We ran PBEsol calculations in the unnamed plane-wave code on 11 point defects in crystals that contain oxygen, and the table shows the resulting gap between filled and empty levels and defect formation energy.

```
crystal      crystal structure                                               defect  gap between filled and empty levels (eV)  defect formation energy (eV)
Si3GeO8                     P1    Ge-on-Si antisite (site 2 of 3), cell of 24 atoms                                       4.6                         3.652
Al2O3                      R3m            O vacancy (site 1 of 3), cell of 34 atoms                                       3.3                         5.654
Mg5Zn2O7                  C2/m  O vacancy (next to 3 Mg and 3 Zn), cell of 55 atoms                                       2.3                         5.191
GaInO3                     R32                  Ga-on-In antisite, cell of 40 atoms                                       1.6                        -0.686
GeSn3O8                   P2/m                  Sn-on-Ge antisite, cell of 48 atoms                                       1.1                        -0.270
Ba3MgTaNbO9               P3m1           Ba vacancy (site 2 of 3), cell of 29 atoms                                       0.0                         9.162
Na2Cu2TeO6                C2/m                     H interstitial, cell of 34 atoms                                       0.0                        -0.341
Cu2PdO4                 I4_1/a            O vacancy (site 1 of 2), cell of 27 atoms                                       0.0                         1.926
Y2TaNbO8                    C2            Y vacancy (site 1 of 2), cell of 23 atoms                                       0.0                        14.933
Co3O4                    Fd-3m           Co vacancy (6-fold site), cell of 27 atoms                                       0.0                        -0.503
Bi2SO2                  I4/mmm                          S vacancy, cell of 24 atoms                                       0.0                         2.731
```

The defect formation energy ranges from -0.686 eV for the Ga-on-In antisite in GaInO3 up to 14.933 eV for the Y vacancy in Y2TaNbO8. In this table the defect formation energy and the gap between filled and empty levels show no clear relation to each other. Each defect is neutral, and its energy is computed for atoms exchanged with the pure elements.